Calculations with AM05 in SIESTA provided the minimum direct gap, electron affinity and ionisation energy of 15 films that contain nitrogen, which are listed in the table below. The crystal structures used in these calculations had previously been relaxed with PBEsol.

```
crystal          crystal structure                   film  minimum direct gap (eV)  electron affinity (eV)  ionisation energy (eV)
Ge2PNO(010)                     Cc                  6.2 Å                     1.34                    4.11                    5.43
Al2GaP2N(100)                 Imm2                  7.2 Å                     0.66                    4.39                    5.05
HfNF(110)             half-Heusler                  9.1 Å                     3.42                    1.57                    4.82
AlGaB2N4(11-20)               P3m1                  7.2 Å                     2.28                    2.74                    5.02
TaNO(001)                   P2_1/c                 10.2 Å                     1.79                    4.91                    6.67
Zr2N2O(001)                      –  8 Å, O at the surface                     2.01                    3.55                    5.22
ScN(110)                 rock salt                  9.5 Å                     0.70                    2.58                    2.89
AlWN2(11-20)                  P3m1                  5.9 Å                     0.40                    3.38                    3.72
MgGeN2(100)                 Pna2_1                  8.2 Å                     1.48                    3.20                    4.62
Si3N4(0001)                 P6_3/m                  4.4 Å                     1.31                    4.55                    5.76
MgSiN2(100)                 Pna2_1                  5.3 Å                     2.59                    2.10                    4.66
ScGaN2(100)                 Pmn2_1                 10.0 Å                     2.69                    1.61                    4.26
Ga3AlN4(11-20)                P3m1                  6.3 Å                     2.17                    3.61                    5.78
ZnSiN2(100)                 Pna2_1                 10.5 Å                     2.19                    3.31                    5.46
In2AsN(11-20)                 P3m1                  7.7 Å                     0.55                    4.30                    4.78
```

The ionisation energy and the electron affinity tend to rise together: where the ionisation energy is higher, the electron affinity is mostly larger too. HfNF(110) and AlWN2(11-20) run against this tendency. HfNF(110) has the higher ionisation energy of the two (4.82 eV and 3.72 eV), while its electron affinity is smaller (1.57 eV and 3.38 eV).